Calculated values of the work function, maximum atomic spin moment and density of states near the Fermi level are reported for 6 films with (001) faces. CP2K 2026.2 was used throughout, with LDA as the method. The atomic positions and cell parameters had been optimized with PBE before these calculations were performed.

```
crystal    crystal structure    film  work function (eV)  max. spin moment of an atom (μB)  DOS within 0.2 eV of the Fermi level (states/eV per atom)
MnO(001)           rock salt  13.3 Å                2.82                              4.78                                                       0.33
MnSi(001)              P2_13   9.0 Å                4.26                              3.12                                                       0.60
MnB(001)                Pnma   6.2 Å                4.67                              2.90                                                       0.80
FeB(001)                Pnma   6.0 Å                4.83                              2.21                                                       0.64
MnP(001)                Pnma   8.8 Å                5.03                              2.67                                                       0.67
VO2(001)            P4_2/mnm   5.7 Å                5.26                              1.23                                                       0.52
```

Among the crystals considered, MnO(001) has the largest maximum atomic spin moment, at 4.78 μB, while the smallest maximum atomic spin moment, 1.23 μB, is obtained for VO2(001). Crystals with a larger work function tend to have a smaller maximum atomic spin moment. This tendency does not hold for MnP(001) and FeB(001). Although MnP(001) has the larger work function of the two (5.03 eV against 4.83 eV), its maximum atomic spin moment, 2.67 μB, is larger than that of FeB(001), 2.21 μB.